Lattice parameters a for a set of crystals of space group P-4m2 that contain sulfur

For 7 crystals of space group P-4m2 that contain sulfur, the lattice parameters a were calculated with LDA. The calculations were run in GPAW 26.7.0, and the results are collected in the table below. The column of mean atomic masses is derived from the formula, not from the calculations.

```
crystal  mean atomic mass (u)   a (Å)
Be2SeS                     32  3.4997
ZnBeS2                     35  3.5544
Zn3HgS4                    66  3.8085
CuInS2                     61  3.8616
MgHgS2                     72  4.0724
ZrTiS4                     45  4.2360
HgSnS2                     96  4.2444
```

The table shows a tendency for the mean atomic mass to grow as the lattice parameter a grows. ZrTiS4 and Zn3HgS4 run against this tendency. ZrTiS4 has the larger lattice parameter a (4.2360 Å against 3.8085 Å), yet its mean atomic mass is lower (45 u against 66 u). ZrTiS4 and HgSnS2 have nearly the same lattice parameter a, at 4.2360 Å and 4.2444 Å. Their mean atomic masses, however, differ clearly: 45 u and 96 u.